What follows are the calculated effective electron mass and minimum direct gap of 14 crystals that contain yttrium. The method was LAK, and the program was VASP. Before these calculations, the structures had already been relaxed with PBEsol. No calculation was needed for the mean atomic mass. The chemical formula fixes it.

| crystal | structure | mean atomic mass (u) | electron mass (mₑ) | minimum direct gap (eV) |
|---|---|---|---|---|
| Y2Ni2BiSb | R3m | 104.32 | 0.658 | 1.3 |
| YIn5N6 | P2/m | 62.25 | 0.119 | 0.9 |
| Y2SnPbO6 | R-3 | 59.97 | 1.213 | 3.7 |
| Y2InN3 | Immm | 55.78 | 0.413 | 2.3 |
| Y2GaInN4 | R3m | 52.30 | 0.397 | 1.9 |
| YAlIn2N4 | Pm | 50.19 | 0.195 | 1.7 |
| Y2ScInN4 | C2/m | 49.20 | 0.404 | 2.0 |
| La2YAlO6 | P4/mmm | 48.97 | 0.630 | 2.3 |
| Y2AlInN4 | R3m | 46.96 | 0.427 | 2.0 |
| YSc2InN4 | I4/mmm | 43.71 | 0.373 | 1.3 |
| YGa5N6 | P2/m | 43.46 | 0.224 | 0.8 |
| LuYSi2O7 | C2 | 39.28 | 0.514 | 5.5 |
| LaYAl2O6 | R32 | 37.78 | 1.229 | 5.4 |
| YSc2AlN4 | Pm | 32.73 | 0.725 | 2.6 |

The minimum direct gap is largest for LuYSi2O7 (5.5 eV) and smallest for YGa5N6 (0.8 eV). In most cases, the crystals with the larger effective electron mass also show the larger minimum direct gap.

Y2Ni2BiSb and Y2InN3 break the pattern. The effective electron mass of Y2Ni2BiSb, 0.658 mₑ, is larger than the 0.413 mₑ of Y2InN3. Even so, its minimum direct gap is smaller: 1.3 eV against 2.3 eV. Split the table in two. The 4 crystals that contain oxygen average 4.2 eV in minimum direct gap, and the remaining ones average 1.7 eV.